Computed maximum atomic spin moments for crystals of space group P-3m1 that contain sulfur

The table below lists the maximum atomic spin moments of 9 crystals of space group P-3m1 that contain sulfur, as calculated with LDA in SIESTA. The calculations were performed on structures that had been relaxed beforehand with PBE+D3(BJ). The mean atomic mass is included for reference. It is determined by the formula, not by the calculations.

| crystal | mean atomic mass (u) | max. spin moment of an atom (μB) |
|---|---|---|
| VWS4 | 60.50 | 0.00 |
| LiRu3S6 | 50.25 | 0.00 |
| V3Se2S4 | 48.78 | 0.01 |
| VReS4 | 60.90 | 0.18 |
| VMoS4 | 45.86 | 0.39 |
| V2SeS3 | 46.17 | 0.61 |
| ZrVS4 | 45.07 | 1.04 |
| Hf3V2S10 | 63.86 | 1.09 |
| VSn3Se4S4 | 70.93 | 1.40 |

From these data, no systematic connection between mean atomic mass and maximum atomic spin moment can be identified. For VMoS4 and ZrVS4, the mean atomic mass differs only slightly (45.86 u against 45.07 u), whereas the maximum atomic spin moment differs markedly (0.39 μB against 1.04 μB).